For 15 crystals of space group Cm that contain tellurium, the band gaps were calculated with PBEsol, using ABINIT, and are collected in the following table. The mean atomic mass is listed for reference. It follows from the formula and is not a result of the calculations.

```
crystal      band gap (eV)  mean atomic mass (u)
Ge2Sb2Te5            0.000                 114.1
CdPbTe2              0.000                 143.7
Sb4Te3Se2S           0.000                 106.0
Sn2Sb2Te4Se          0.000                 118.9
Hg5Te4Se             0.000                 159.2
Sn2Bi2Te4Se          0.000                 138.3
Tl2Bi2Te3Se          0.199                 161.1
Ge2Bi2Te5            0.228                 133.5
Cd3TeSe2             0.233                 103.8
Cd4TeSeS2            0.369                  90.0
Sc2Sn2Te4Se          0.384                 101.9
Cd2TeSe              0.408                 107.8
Zn3Cd4Te6Se          0.714                 106.5
Mg3Cd3Te5Se          1.156                  93.9
Mg3Cd4Te6Se          1.180                  97.7
```

Where the band gap is larger, the mean atomic mass is mostly lower. An exception is seen with Ge2Bi2Te5 and Sb4Te3Se2S: Ge2Bi2Te5 has the larger band gap (0.228 eV against 0.000 eV), yet its mean atomic mass (133.5 u) is higher than that of Sb4Te3Se2S (106.0 u).